Calculations with rev-vdW-DF2 in VASP 6.6.1 provide the change in volume per atom, distance to the site's neighbours and maximum gap near the Fermi level of the 8 sulfur-doped crystals gathered in the table below.

| crystal | crystal structure | defect | change in volume (%) | mean distance to neighbours (Å) | max. gap near the Fermi level (eV) |
|---|---|---|---|---|---|
| H6C6Br3N | P2_1/m | S-doped, cell of 32 atoms | -1.44 | 1.7066 | 2.5 |
| AlBN2 | Cm | S-doped, cell of 36 atoms | 5.24 | 1.7939 | 1.1 |
| W3MoSe8 | P-6m2 | S-doped, cell of 36 atoms | -0.51 | 2.4187 | 0.9 |
| WTe2 | P6_3/mmc | S-doped, cell of 24 atoms | -1.50 | 2.4312 | 0.8 |
| Mo2Te3Se | P3m1 | S-doped, cell of 24 atoms | -0.79 | 2.4430 | 0.5 |
| BiI | C2/m | S-doped, cell of 24 atoms | -2.73 | 2.6281 | 0.4 |
| Ga2TeSe | P6_3mc | S-doped, cell of 32 atoms | -0.76 | 2.4345 | 0.4 |
| WMoTe2Se2 | P3m1 | S-doped, cell of 36 atoms | -0.51 | 2.4251 | 0.4 |

The 4 crystals that contain tellurium have a mean maximum gap near the Fermi level of 0.5 eV, whereas the others average 1.2 eV. A tendency can be seen between the two properties, in that a larger distance to the site's neighbours usually comes with a smaller maximum gap near the Fermi level. Compare S-doped Mo2Te3Se and S-doped WMoTe2Se2. Although the distance to the site's neighbours of S-doped Mo2Te3Se is larger (2.4430 Å against 2.4251 Å), its maximum gap near the Fermi level (0.5 eV) is larger than the 0.4 eV of S-doped WMoTe2Se2.